The table below lists the band gap and formation energy of 8 crystals of space group Pm, calculated with PBEsol in ABINIT.

```
crystal	band gap (eV)	formation energy (eV/atom)
Si6GeC	0.000	0.17
Hg6Sn2TeSe7	0.000	-0.22
Ti3MoSi3Ge	0.000	-0.48
Y2AlBN4	0.341	-1.26
Lu3AlO6	1.994	-3.17
BaCaTi2O6	2.140	-3.20
BaCaZr2O6	3.086	-3.31
BaCaHf2O6	3.484	-3.39
```

Band gap increases at every step of the series BaCaTi2O6 2.140 eV, BaCaZr2O6 3.086 eV, BaCaHf2O6 3.484 eV, where a single element moves down its group. By and large, formation energy decreases as band gap increases across these crystals.